The following table gives minimum direct gap, ionisation energy and electron affinity for 7 sheets that contain antimony. The values were obtained from PBEsol+D3 calculations performed with PySCF 2.15.1. The geometries were not optimised in these runs but taken from relaxations performed with PBE+D3(BJ).

```
crystal              form  minimum direct gap (eV)  ionisation energy (eV)  electron affinity (eV)
BiSbI6           2 layers                      2.2                    6.25                     4.1
Sb2S2IBr         2 layers                      1.6                    5.69                     4.1
Bi3SbTe6     single layer                      1.1                    5.24                     4.4
BiSb3Te2Se4      2 layers                      0.5                    5.18                     4.7
BiSb3Te6         2 layers                      0.4                    4.84                     4.4
Sb2Te2Se         2 layers                      0.4                    4.82                     4.5
Sb2TeSe2         3 layers                      0.3                    5.02                     4.7
```

The largest minimum direct gap in the table belongs to BiSbI6 (2.2 eV). The smallest belongs to Sb2TeSe2 (0.3 eV). As a rule, though not without exception, the crystals with a higher ionisation energy also show a larger minimum direct gap. Sb2TeSe2 and Sb2Te2Se run against this tendency. The ionisation energy of Sb2TeSe2 is higher (5.02 eV against 4.82 eV), yet its minimum direct gap is smaller (0.3 eV against 0.4 eV). The 3 crystals that contain selenium have a mean minimum direct gap of 0.4 eV, compared with 1.3 eV for the rest.